### Crystals of two elements: calculated static permittivity and refractive index

The table below lists the static permittivity and refractive index of 15 crystals of two elements. All values were calculated with PBE in VASP.

```json
[
  {"crystal": "SiO2", "structure": "I-42d", "static relative permittivity": 3.90, "long-wavelength refractive index": 1.48},
  {"crystal": "LuF3", "structure": "ReO3 type", "static relative permittivity": 6.01, "long-wavelength refractive index": 1.40},
  {"crystal": "KF", "structure": "rock salt", "static relative permittivity": 6.40, "long-wavelength refractive index": 1.40},
  {"crystal": "Al2O3", "structure": "Pnnm", "static relative permittivity": 6.91, "long-wavelength refractive index": 1.59},
  {"crystal": "MgSe", "structure": "wurtzite", "static relative permittivity": 7.32, "long-wavelength refractive index": 2.15},
  {"crystal": "CdF2", "structure": "P4_2/mnm", "static relative permittivity": 7.36, "long-wavelength refractive index": 1.60},
  {"crystal": "CaS", "structure": "P6_3/mmc", "static relative permittivity": 7.97, "long-wavelength refractive index": 1.99},
  {"crystal": "SrC2", "structure": "C2/c", "static relative permittivity": 9.34, "long-wavelength refractive index": 1.88},
  {"crystal": "Si3N4", "structure": "I-43d", "static relative permittivity": 9.41, "long-wavelength refractive index": 2.17},
  {"crystal": "LiO", "structure": "P6_3/mmc", "static relative permittivity": 10.11, "long-wavelength refractive index": 1.78},
  {"crystal": "GeC", "structure": "wurtzite", "static relative permittivity": 11.13, "long-wavelength refractive index": 2.83},
  {"crystal": "Ge3N4", "structure": "I-43d", "static relative permittivity": 12.30, "long-wavelength refractive index": 2.43},
  {"crystal": "Si3N4", "structure": "Fd-3m", "static relative permittivity": 12.75, "long-wavelength refractive index": 2.30},
  {"crystal": "GeO2", "structure": "I4_1/amd", "static relative permittivity": 12.82, "long-wavelength refractive index": 2.04},
  {"crystal": "TiO2", "structure": "P2_1/c", "static relative permittivity": 27.95, "long-wavelength refractive index": 2.75}
]
```

In most cases, a higher static permittivity goes together with a higher refractive index. LiO is an exception to this trend: its static permittivity is higher than that of MgSe (10.11 against 7.32), yet its refractive index is lower (1.78 against 2.15). The 3 crystals that contain fluorine have a mean refractive index of 1.47, compared with 2.12 for the remaining crystals.